### Minimum direct gap and ionisation energy of films with (0001) faces: Calculated Values

Calculated with HSE06@PBE in GPAW, the minimum direct gap and ionisation energy of 10 films with (0001) faces are collected in the table below. The geometries used here were relaxed with PBEsol in an earlier step.

\begin{tabular}{lrrrr}
\hline
crystal & crystal structure & film & minimum direct gap (eV) & ionisation energy (eV) \\
\hline
Al2O3(0001) & – & 13 Å, Al at the surface & 6.6 & 7.91 \\
Y3GaO6(0001) & – & 10 Å, Ga at the surface & 5.6 & 7.64 \\
AlGaO3(0001) & R-3 & 4.4 Å & 4.6 & 7.20 \\
Al3InO6(0001) & – & 9 Å, In at the surface & 3.6 & 5.79 \\
Si2SeO3(0001) & – & 7 Å, Se at the surface & 3.5 & 7.16 \\
YIn3O6(0001) & – & 10 Å, Y at the surface & 3.5 & 4.94 \\
In2O3(0001) & – & 10 Å, In at the surface & 2.8 & 7.73 \\
Rh2O3(0001) & R-3c & 9.2 Å & 1.8 & 6.00 \\
SiSn(0001) & P6\_3/mmc & 6.9 Å, H-capped & 1.3 & 4.97 \\
Rb3Sb(0001) & P6\_3/mmc & 16.7 Å & 0.9 & 2.45 \\
\hline
\end{tabular}

Crystals with a larger minimum direct gap mostly have a higher ionisation energy as well. Al3InO6(0001) and In2O3(0001) run against this tendency: Al3InO6(0001) has the larger minimum direct gap (3.6 eV against 2.8 eV), yet its ionisation energy is lower, 5.79 eV against 7.73 eV. YIn3O6(0001) and Rh2O3(0001) form a further exception. The minimum direct gap of YIn3O6(0001), 3.5 eV, is larger than the 1.8 eV of Rh2O3(0001), but its ionisation energy, 4.94 eV, is lower than the 6.00 eV of Rh2O3(0001). Of all entries, Al2O3(0001) reaches the highest ionisation energy (7.91 eV) and Rb3Sb(0001) the lowest (2.45 eV).